**Lattice parameter a, density and band gap for a set of crystals of space group P-4m2 that contain sulfur**

LDA calculations in Quantum ESPRESSO 7.5 give the lattice parameter a, density and band gap of the 9 crystals of space group P-4m2 that contain sulfur listed here.

| crystal | a (Å) | density (g/cm³) | band gap (eV) |
|---|---|---|---|
| ZnBeS2 | 3.55 | 3.570 | 2.83 |
| MgZnS2 | 3.84 | 3.170 | 2.58 |
| Zn3CdS4 | 3.81 | 4.581 | 1.65 |
| CdZnS2 | 3.88 | 4.761 | 1.33 |
| CdPbS2 | 4.25 | 5.596 | 0.93 |
| MgPbS2 | 4.18 | 4.507 | 0.73 |
| ZnCd2HgS4 | 3.98 | 5.667 | 0.57 |
| BeSnS2 | 3.57 | 3.933 | 0.00 |
| BeCuS2 | 3.38 | 3.801 | 0.00 |

Crystals with a larger lattice parameter a mostly have a higher density as well. Exceptions exist. For MgZnS2, the lattice parameter a is 3.84 Å and the density 3.170 g/cm³, for BeSnS2 they are 3.57 Å and 3.933 g/cm³, so the lattice parameter a of MgZnS2 is larger while its density is lower. Likewise, MgPbS2 combines a larger lattice parameter a than CdZnS2 (4.18 Å against 3.88 Å) with a lower density (4.507 g/cm³ against 4.761 g/cm³). For MgZnS2, lattice parameter a 3.84 Å and density 3.170 g/cm³, for Zn3CdS4, 3.81 Å and 4.581 g/cm³: close in lattice parameter a, clearly apart in density. Averaged over the 3 crystals that contain beryllium, the lattice parameter a is 3.50 Å, against 3.99 Å for the others. The largest lattice parameter a in the table belongs to CdPbS2, 4.25 Å, the smallest to BeCuS2, 3.38 Å.

With LDA, calculated volumes usually fall slightly below measured ones, so densities come out slightly high.